The table below lists the density of states near the Fermi level and Fermi velocity of 21 elemental crystals, calculated with PBEsol in VASP 6.6.1. The crystal structures used in these calculations had previously been relaxed with PBE.

| crystal | structure | DOS within 0.2 eV of the Fermi level (states/eV per atom) | mean Fermi velocity (×10⁵ m/s) |
|---|---|---|---|
| V | bcc | 1.788 | 3.923 |
| Co | fcc | 1.210 | 3.639 |
| Nb | bcc | 1.525 | 5.565 |
| Cu | fcc | 0.307 | 10.814 |
| Fe | bcc | 0.978 | 3.921 |
| Ag | fcc | 0.276 | 13.875 |
| Pt | fcc | 1.874 | 4.134 |
| Ga | Cmce | 0.228 | 7.418 |
| Mo | bcc | 0.623 | 7.850 |
| Ir | hcp | 1.214 | 5.162 |
| Ti | hcp | 1.122 | 2.662 |
| Sn | I4/mmm | 0.539 | 14.876 |
| Ta | bcc | 1.355 | 5.895 |
| Lu | hcp | 1.733 | 2.960 |
| K | P6_3/mmc | 0.796 | 7.771 |
| Pd | fcc | 2.245 | 2.773 |
| Ge | I4_1/amd | 0.413 | 13.257 |
| In | bcc | 0.471 | 14.628 |
| Hf | hcp | 0.814 | 3.915 |
| W | bcc | 0.465 | 8.018 |
| Ru | hcp | 0.808 | 6.691 |

In most cases, a higher Fermi velocity is accompanied by a lower density of states near the Fermi level. Pt departs from this tendency: its Fermi velocity is higher than that of Ti (4.134 ×10⁵ m/s against 2.662 ×10⁵ m/s), yet its density of states near the Fermi level is higher (1.874 states/eV per atom against 1.122 states/eV per atom). The density of states near the Fermi level ranges from 0.228 states/eV per atom for Ga to 2.245 states/eV per atom for Pd.